# Computed formation energy and net spin moment per atom across crystals that contain ruthenium

The table lists the formation energy and net spin moment per atom of 6 crystals that contain ruthenium, calculated with PW91 in VASP.

```
crystal	formation energy (eV/atom)	net moment per atom (μB)
FeRu (CsCl type)	0.192	1.43
MgRu2 (cubic Laves)	0.149	0.32
BaCaRu2O6 (Fm-3m)	-1.801	0.30
Ba2LaRuO6 (R-3)	-2.463	0.30
Sr2LaRuO6 (R-3)	-2.467	0.30
Ba2NbRuO6 (Fm-3m)	-2.541	0.10
```

Of all entries, FeRu has the largest net spin moment per atom, 1.43 μB, and Ba2NbRuO6 the smallest, 0.10 μB. The net spin moment per atom generally follows the formation energy: a higher formation energy mostly comes with a larger net spin moment per atom.